The table that follows gathers 6 crystals of two elements together with their elastic constant C44, formation energy and basal-plane Drude plasma energy. The values are not measured but calculated, with PBEsol as implemented in Quantum ESPRESSO 7.5.

```
crystal  structure  C44 (GPa)  formation energy (eV/atom)  basal-plane Drude plasma energy (eV)
Al3Ag       I4/mmm      15.39                       0.008                                 10.34
AlAg          R-3m      42.10                      -0.075                                  8.54
ZnNi        P4/mmm     124.89                      -0.267                                  5.56
LaGa2       P6/mmm      60.30                      -0.722                                  4.19
TiRu     CsCl type      92.45                      -0.754                                  4.98
MoP        WC type     185.04                      -0.765                                  5.26
```

- By and large, formation energy and elastic constant C44 run against each other in this table.
- Consider ZnNi and LaGa2. The formation energy is -0.267 eV/atom for ZnNi and -0.722 eV/atom for LaGa2, so ZnNi has the higher formation energy. Its elastic constant C44, however, is higher: 124.89 GPa, as against 60.30 GPa.
- The formation energy hardly distinguishes TiRu from MoP, being -0.754 eV/atom and -0.765 eV/atom respectively. Their elastic constant C44 does: 92.45 GPa for TiRu, 185.04 GPa for MoP.